**Single layers compared by band gap and net spin moment per atom**

Below are 6 single layers. For each, the table gives band gap and net spin moment per atom, calculated with LDA in Quantum ESPRESSO 7.5. Each crystal structure was first relaxed with rev-vdW-DF2, then used in these calculations.

| crystal | band gap (eV) | net moment per atom (μB) |
|---|---|---|
| MnCl2 | 1.31 | 1.7 |
| Fe2AsCl | 0.00 | 1.2 |
| CrTe2 | 0.00 | 0.8 |
| CrBr3 | 1.31 | 0.8 |
| CrCl3 | 1.52 | 0.8 |
| Ag2ReCl6 | 0.00 | 0.0 |

Band gap and net spin moment per atom do not follow each other in any clear way in this set. At the top of the range is MnCl2, with the largest net spin moment per atom: 1.7 μB. At the bottom is Ag2ReCl6, with 0.0 μB.